The table below lists the maximum gap near the Fermi level and defect formation energy of 7 point defects in crystals that contain cadmium, calculated with PBE in the unnamed plane-wave code.

```
crystal	crystal structure	defect	max. gap near the Fermi level (eV)	defect formation energy (eV)
Zn3CdSeS3	Cm	S vacancy (site 3 of 3), +1.6% biaxial strain in the (001) plane, cell of 31 atoms	1.3	3.1
MgZn2CdTe4	P-4m2	Cd-on-Te antisite (next to 2 Cd and 2 Zn), cell of 32 atoms	0.8	2.9
ZnCdTeSe	R3m	Te-on-Se antisite, cell of 28 atoms	0.7	0.5
CdTe	zinc blende	Te interstitial, cell of 33 atoms	0.4	2.6
Zn6CdO7	C2/m	O vacancy (site 2 of 4), cell of 41 atoms	0.9	3.3
Cd4SeS3	P3m1	S vacancy (site 1 of 3), cell of 31 atoms	1.3	2.7
ZnCdCu2F8	Cccm	Cu vacancy (site 2 of 2), cell of 23 atoms	2.2	3.8
```

The highest defect formation energy in the table belongs to the Cu vacancy in ZnCdCu2F8, at 3.8 eV, while the lowest is that of the Te-on-Se antisite in ZnCdTeSe, at 0.5 eV. A tendency can be observed for the defect formation energy to be higher in crystals whose maximum gap near the Fermi level is larger, though not without exceptions.

The S vacancy in Cd4SeS3 departs from this tendency: its maximum gap near the Fermi level is larger than that of the O vacancy in Zn6CdO7 (1.3 eV against 0.9 eV), yet its defect formation energy is lower (2.7 eV against 3.3 eV). The mean defect formation energy is 2.0 eV for the 3 crystals that contain tellurium and 3.2 eV for those that do not. Each defect is taken to be neutral, and its energy is calculated for the exchange of atoms with the pure elements.